For 13 crystals of space group P-4m2, the mean nearest-neighbour distance, maximum atomic spin moment and density were calculated with PBE. The calculations were done in VASP. The table shows the results.

```
crystal      mean nearest-neighbour distance (Å)  max. spin moment of an atom (μB)  density (g/cm³)
VGeSnC                                     2.242                              0.92            5.689
Eu3LuCd2Hg2                                3.292                              6.62            9.220
Fe2CuAuAs2                                 2.491                              2.25            9.509
FeCo4Ni3                                   2.480                              2.68            8.842
MnCoNi3Pt3                                 2.592                              3.65           13.794
Fe2CuAuBi2                                 2.721                              2.54           11.668
Mn3SnC                                     2.119                              2.06            8.083
MnFeCo3Ni3                                 2.495                              2.90            8.623
Mn2Ni3Cu3                                  2.561                              3.59            8.281
Mn3SnN                                     2.123                              2.29            8.097
MnFeNi4Pd2                                 2.587                              3.61            9.243
Sc3V3Tl2C2                                 2.308                              1.07            7.393
Hf2CoPt3Si4                                2.459                              0.65           11.980
```

The highest density in the table belongs to MnCoNi3Pt3 (13.794 g/cm³). The lowest density belongs to VGeSnC (5.689 g/cm³). The columns for density and mean nearest-neighbour distance show a trend. The mean nearest-neighbour distance mostly increases as the density increases. The trend does not hold for Hf2CoPt3Si4 and Eu3LuCd2Hg2. Hf2CoPt3Si4 has a density of 11.980 g/cm³, while Eu3LuCd2Hg2 has 9.220 g/cm³. However, Hf2CoPt3Si4 has a mean nearest-neighbour distance of 2.459 Å, which is smaller than the 3.292 Å of Eu3LuCd2Hg2. The tendency also fails for Fe2CuAuAs2 and Mn2Ni3Cu3. Fe2CuAuAs2 has a density of 9.509 g/cm³, while Mn2Ni3Cu3 has 8.281 g/cm³. So Fe2CuAuAs2 has the higher density. Its mean nearest-neighbour distance is smaller, though, with 2.491 Å against 2.561 Å for Mn2Ni3Cu3. Eu3LuCd2Hg2 has a density of 9.220 g/cm³, and MnFeNi4Pd2 has 9.243 g/cm³. These are nearly the same. Their values of mean nearest-neighbour distance, 3.292 Å and 2.587 Å, are clearly different.